### Elastic constant C13, mean nearest-neighbour distance and elastic constant C12 across crystals that contain tantalum

This entry collects the elastic constant C13, mean nearest-neighbour distance and elastic constant C12 of 10 crystals that contain tantalum. All values come from r2SCAN calculations run in the unnamed plane-wave code.

```
crystal,structure,C13 (GPa),mean nearest-neighbour distance (Å),C12 (GPa)
Na2TaNbO6,R3,78.37,2.0049,81
HfTa3Al2C2,P3m1,116.71,2.3564,111
Ta2Pt,I4/mcm,134.68,2.6879,212
TaNb6,I4/mmm,139.97,2.8584,138
Ta2NbP3,P-3m1,142.08,2.5167,109
TiTaCo6,P-6m2,146.52,2.4456,182
TaNb,P4/nmm,150.32,2.8570,154
Ta2NbN3,P-6,155.41,2.0787,216
TaWC2,P4/mmm,168.31,2.2058,275
TaRhRu2,P4/mmm,234.02,2.7254,235
```

As a rule, though with exceptions, a crystal whose elastic constant C13 is higher also has a higher elastic constant C12. Not every pair follows it, however. For Ta2NbP3 the elastic constant C13 is 142.08 GPa and for Ta2Pt it is 134.68 GPa, so Ta2NbP3 has the higher elastic constant C13, but its elastic constant C12 of 109 GPa is lower than the 212 GPa found for Ta2Pt. No crystal here exceeds TaWC2 in elastic constant C12, and none falls below Na2TaNbO6, whose value of 81 GPa compares with 275 GPa for TaWC2. A mean elastic constant C12 of 140 GPa is found for the 5 crystals that contain niobium, compared with 203 GPa for all other entries.